### Survey of ionisation energy, minimum direct gap and electron affinity across films that contain tin

Calculations with r2SCAN in VASP 6.6.1 provided the ionisation energy, minimum direct gap and electron affinity of 10 films that contain tin, which are presented in the following table. All structures were first relaxed using PBE, and the present calculations were performed on these relaxed structures.

```
crystal            crystal structure              film  ionisation energy (eV)  minimum direct gap (eV)  electron affinity (eV)
Si2GeSn(11-20)                  P3m1   6.2 Å, H-capped                     5.3                    2.593                     3.0
SnPbSeS(11-20)                   R3m             8.5 Å                     4.7                    1.393                     3.4
GeSn(11-20)                     R-3m   6.6 Å, H-capped                     4.9                    1.015                     3.9
Si2Sn(010)                      Imm2  18.6 Å, H-capped                     4.6                    0.712                     3.9
SnS(010)                        Pnma             8.1 Å                     5.3                    1.377                     4.0
Ge2SnTeSe2(11-20)               P3m1             8.3 Å                     5.0                    1.071                     4.1
Si5SnC2(010)                      Cm             3.6 Å                     5.2                    1.166                     4.2
SnSiO4(010)                     Cmmm            13.0 Å                     7.6                    1.935                     5.8
HfSn3O8(010)                    Cmmm             6.9 Å                     8.0                    2.145                     5.9
SnO2(100)                       Pbcn             9.6 Å                     8.3                    1.461                     6.9
```

In the majority of cases, the crystals of higher ionisation energy are also those of larger minimum direct gap. An exception is SnO2(100). Its ionisation energy (8.3 eV) is higher than that of Si2GeSn(11-20) (5.3 eV), yet its minimum direct gap, 1.461 eV, is smaller than the 2.593 eV of Si2GeSn(11-20). Although Si2GeSn(11-20) and Si5SnC2(010) are close in ionisation energy, at 5.3 eV and 5.2 eV, their minimum direct gap differs markedly, being 2.593 eV and 1.166 eV respectively. Si2GeSn(11-20) shows the largest minimum direct gap in the set, 2.593 eV, while the smallest minimum direct gap, 0.712 eV, is found for Si2Sn(010).